**Computed density of states near the Fermi level, distance to the site's neighbours and change in volume per atom for a set of point defects in crystals that contain vanadium**

We start with 10 point defects in crystals that contain vanadium. Their density of states near the Fermi level, distance to the site's neighbours and change in volume per atom were calculated with LDA in VASP 6.6.1, and the table shows the results.

| crystal | crystal structure | defect | DOS within 0.4 eV of the Fermi level (states/eV per atom) | mean distance to neighbours (Å) | change in volume (%) |
|---|---|---|---|---|---|
| TiVPb2O6 | P4/mmm | 16.7% As | 0.219 | 2.63 | 22.1 |
| VNi2 | Immm | 25% Pt | 0.804 | 2.55 | 8.5 |
| TiVO4 | Pmn2_1 | 6.25% Cl | 0.347 | 2.33 | 4.9 |
| Sc2VN3 | P-3m1 | Ti-doped, cell of 24 atoms | 0.319 | 2.10 | 0.9 |
| VO2 | P4_2/mnm | N-doped, cell of 24 atoms | 0.692 | 1.84 | 0.4 |
| TaNbVN3 | P3m1 | O-doped, cell of 24 atoms | 0.153 | 2.16 | 0.2 |
| TaV2N3 | P-6m2 | 8.33% O | 0.160 | 2.08 | 0.2 |
| VC | rock salt | N-doped, cell of 32 atoms | 0.529 | 2.09 | -0.1 |
| Ta3VSi4 | Pmm2 | 16.7% W | 0.478 | 2.76 | -0.9 |
| V3Ir | Pm-3n | Mn-doped, cell of 32 atoms | 0.772 | 2.57 | -0.9 |

The mean change in volume per atom is 9.1 % for the 3 crystals that contain oxygen and 1.1 % for all other crystals in the table. We looked for a connection between density of states near the Fermi level and change in volume per atom in these data but found none that is clear.